Scope: 6 crystals of space group Cmmm. Quantities: formation energy, effective electron mass and minimum direct gap. Method: r2SCAN+D3(BJ), run in VASP.

| crystal | formation energy (eV/atom) | electron mass (mₑ) | minimum direct gap (eV) |
|---|---|---|---|
| Mg3PbSe2S2 | -1.292 | 0.33 | 2.548 |
| AuBiCl4 | -0.741 | 0.45 | 1.249 |
| AuSbF4 | -1.556 | 0.64 | 0.892 |
| AuBiF4 | -1.667 | 0.67 | 0.719 |
| AuAsF4 | -1.339 | 0.67 | 1.419 |
| AlAuF4 | -2.591 | 0.80 | 1.202 |

Mg3PbSe2S2 has the largest minimum direct gap in the table, 2.548 eV, and AuBiF4 the smallest, 0.719 eV. Crystals with a larger minimum direct gap mostly have a higher formation energy as well. The tendency does not hold for Mg3PbSe2S2 and AuBiCl4. Although Mg3PbSe2S2 has the larger minimum direct gap, 2.548 eV against 1.249 eV, its formation energy of -1.292 eV/atom is lower than the -0.741 eV/atom of AuBiCl4. Series with one element exchanged down a group: AuAsF4 1.419 eV, AuSbF4 0.892 eV, AuBiF4 0.719 eV. The minimum direct gap falls at each step.